## Defect formation energy and maximum shift of a host atom computed for point defects in crystals that contain nitrogen

The unnamed code was used to calculate defect formation energy and maximum shift of a host atom at the PBE level for 8 point defects in crystals that contain nitrogen, and the table reports the values obtained.

```
crystal     crystal structure                                              defect  defect formation energy (eV)  max. shift of a host atom (Å)
Nb2CN                    Pmm2                    H interstitial, cell of 33 atoms                          0.09                           0.05
CrMoCN                   Pmm2                        Cr vacancy, cell of 31 atoms                          2.78                           0.12
Ga2AsN                    R3m                    O interstitial, cell of 29 atoms                         -2.55                           2.67
In2PN                   P-4m2                        In vacancy, cell of 31 atoms                          3.20                           0.80
AlGa3In2N6               P3m1          Ga vacancy (site 1 of 3), cell of 35 atoms                          6.98                           0.37
AlGa5In2N8                 Pm                   Ga interstitial, cell of 33 atoms                          6.28                           0.87
AlIn3P3N                 Amm2  In vacancy (next to 2 N and 2 P), cell of 31 atoms                          4.03                           0.59
AlN                         –           N-on-Al antisite, sheet, cell of 32 atoms                         10.31                           0.35
```

Of all entries, the N-on-Al antisite in AlN has the highest defect formation energy, 10.31 eV, and the O interstitial in Ga2AsN the lowest, -2.55 eV. No clear relation between maximum shift of a host atom and defect formation energy is seen in this table. For the subset of 4 crystals that contain aluminium, the average defect formation energy is 6.90 eV. The complementary subset averages 0.88 eV.

The energies listed are those of neutral defects, where atoms are exchanged with the pure elements.